### Computed mean nearest-neighbour distance, density of states near the Fermi level and work function for films with (100) faces

For 16 films with (100) faces, I ran PBEsol calculations in Quantum ESPRESSO 7.5 and collected the mean nearest-neighbour distance, density of states near the Fermi level and work function in the table below.

| crystal | crystal structure | film | mean nearest-neighbour distance (Å) | DOS within 0.2 eV of the Fermi level (states/eV per atom) | work function (eV) |
|---|---|---|---|---|---|
| TiAl3(100) | I4/mmm | 7.6 Å | 2.6965 | 0.742 | 4.41 |
| Ni2CuSn(100) | Ama2 | 8.5 Å | 2.5197 | 0.662 | 4.77 |
| PdSe2(100) | Pa-3 | 9.3 Å | 2.4507 | 0.408 | 4.82 |
| TiVSiGe(100) | – | 7 Å, V at the surface | 2.4616 | 0.773 | 4.47 |
| RhIr3(100) | I4/mmm | 7.6 Å | 2.6279 | 1.570 | 5.58 |
| Ti2AlCo4Ag(100) | Cmmm | 6.0 Å | 2.4058 | 0.653 | 4.60 |
| Ca2CuCl2O2(100) | I4/mmm | 3.8 Å | 2.2519 | 0.205 | 5.35 |
| PdPtSi2(100) | Pmn2_1 | 3.6 Å | 2.4073 | 0.640 | 4.93 |
| TiPtGe2(100) | Pmn2_1 | 7.4 Å | 2.5210 | 0.703 | 4.47 |
| VPd3(100) | I4/mmm | 7.6 Å | 2.5777 | 1.008 | 4.84 |
| Ir3Ru2W5(100) | – | 11 Å, Ru at the surface | 2.6502 | 0.823 | 4.87 |
| MgMnGe(100) | P4/nmm | 3.8 Å | 2.5022 | 0.740 | 4.13 |
| NiPtSiGe(100) | Pmn2_1 | 5.3 Å | 2.3186 | 0.450 | 4.66 |
| GaNi2Sb(100) | Pmn2_1 | 5.5 Å | 2.3978 | 0.666 | 4.74 |
| NiPtGe2(100) | Pmn2_1 | 5.4 Å | 2.3708 | 0.542 | 4.66 |
| Mo2SiC(100) | Pmn2_1 | 6.0 Å | 2.0872 | 0.530 | 4.46 |

Of all entries, RhIr3(100) has the highest density of states near the Fermi level (1.570 states/eV per atom), while the density of states near the Fermi level of Ca2CuCl2O2(100) is lowest (0.205 states/eV per atom). There is a tendency for the density of states near the Fermi level to be higher where the mean nearest-neighbour distance is larger. The trend breaks for TiAl3(100) and VPd3(100). Although TiAl3(100) has the larger mean nearest-neighbour distance of the two (2.6965 Å and 2.5777 Å), its density of states near the Fermi level is lower, at 0.742 states/eV per atom against 1.008 states/eV per atom. A close match in mean nearest-neighbour distance does not mean a close density of states near the Fermi level. RhIr3(100) and Ir3Ru2W5(100) have 2.6279 Å and 2.6502 Å, but 1.570 states/eV per atom and 0.823 states/eV per atom.